# Computed values of formation energy and volume per atom for crystals of space group C2

For 14 crystals of space group C2, the formation energy and volume per atom given below were calculated with PBE, using VASP 6.6.1. The mean atomic mass given in the table derives from the formula alone.

| crystal | formation energy (eV/atom) | volume per atom (Å³) | mean atomic mass (u) |
|---|---|---|---|
| ScTaGePb3 | 0.14 | 23.24 | 153.36 |
| Li4Hf2WMoO12 | -2.53 | 12.59 | 42.83 |
| Mg10AlBi | -0.01 | 22.98 | 39.92 |
| MgHfIn6O12 | -1.81 | 15.39 | 54.19 |
| MgScHfIn5O12 | -2.06 | 15.15 | 50.69 |
| NdMn2P2 | -0.81 | 16.61 | 63.21 |
| Zn2GeO3 | -1.26 | 12.81 | 41.90 |
| LaNb2AlO8 | -2.85 | 11.93 | 39.97 |
| Mg3Zn5O8 | -1.88 | 12.87 | 32.99 |
| InAgTeS | -0.33 | 29.71 | 95.59 |
| TiTaSi3Ge | -0.44 | 14.87 | 64.28 |
| Y2Sc3AlN6 | -1.61 | 12.26 | 35.31 |
| Mg2WMoO8 | -2.35 | 13.29 | 38.03 |
| GeSe4C | 0.28 | 27.14 | 66.75 |

A larger volume per atom tends to accompany a higher formation energy, though not in every case. Contrary to this tendency, the formation energy of MgScHfIn5O12 (-2.06 eV/atom) is lower than that of Zn2GeO3 (-1.26 eV/atom), even though the volume per atom of MgScHfIn5O12 (15.15 Å³) is larger than that of Zn2GeO3 (12.81 Å³). MgScHfIn5O12 and TiTaSi3Ge have nearly the same volume per atom (15.15 Å³ and 14.87 Å³) but clearly different values of formation energy (-2.06 eV/atom and -0.44 eV/atom).

Whether each of these crystals can be prepared is not determined by such calculations. Some are known only as theoretical structures.